For each of 6 crystals of space group I4mm, the following table gives the formation energy, density, volume per atom and minimum direct gap as calculated with PBEsol in GPAW.

| crystal | formation energy (eV/atom) | density (g/cm³) | volume per atom (Å³) | minimum direct gap (eV) |
|---|---|---|---|---|
| SrCaTi2O6 | -3.20 | 4.510 | 11.76 | 2.01 |
| TiWO5 | -2.41 | 4.268 | 17.33 | 0.68 |
| HfSnPb2O6 | -2.02 | 9.646 | 13.90 | 2.62 |
| ZrSnPb2O6 | -2.02 | 8.568 | 13.96 | 2.57 |
| TiSnPb2O6 | -1.90 | 8.706 | 12.91 | 2.59 |
| YScInN3 | -1.20 | 6.328 | 12.71 | 0.59 |

Across the table, the density ranges from 4.268 g/cm³ for TiWO5 to 9.646 g/cm³ for HfSnPb2O6. There is a general tendency for the minimum direct gap to be larger where the density is higher. Compared with SrCaTi2O6, YScInN3 has a higher density (6.328 g/cm³ vs. 4.510 g/cm³) and still a smaller minimum direct gap (0.59 eV vs. 2.01 eV), contrary to the trend.

It should be kept in mind that such calculations do not tell whether every one of these crystals can be made. Several exist only on paper.